Listed below are the density of states near the Fermi level, volume per atom, density and formation energy of 8 crystals of space group R3, as calculated with PBEsol using Quantum ESPRESSO.

| crystal | DOS within 0.2 eV of the Fermi level (states/eV per atom) | volume per atom (Å³) | density (g/cm³) | formation energy (eV/atom) |
|---|---|---|---|---|
| Ti3GaO6 | 0.62 | 10.2 | 5.1 | -2.6737 |
| Co3Ni3Pd | 1.03 | 11.1 | 9.8 | 0.0336 |
| Ta3MoO6 | 0.53 | 11.1 | 11.0 | -2.1000 |
| AlCo4Ge3 | 0.72 | 11.8 | 8.5 | -0.3402 |
| GaCo4Ge3 | 0.74 | 11.9 | 9.1 | -0.2796 |
| VIn3O6 | 0.51 | 11.9 | 6.8 | -1.7725 |
| InCo4Ge3 | 0.77 | 12.7 | 9.3 | -0.1220 |
| TaCr3Si4 | 0.87 | 12.8 | 7.3 | -0.3331 |

The highest density of states near the Fermi level in the table is found for Co3Ni3Pd, at 1.03 states/eV per atom, and the lowest for VIn3O6, at 0.51 states/eV per atom. In general, a higher density of states near the Fermi level is accompanied by a higher formation energy.

An exception to this trend is Ti3GaO6: its density of states near the Fermi level is higher than that of VIn3O6 (0.62 states/eV per atom vs 0.51 states/eV per atom), yet its formation energy is lower (-2.6737 eV/atom vs -1.7725 eV/atom). A mean density of states near the Fermi level of 0.55 states/eV per atom is obtained for the 3 crystals that contain oxygen, compared with 0.83 states/eV per atom for the rest.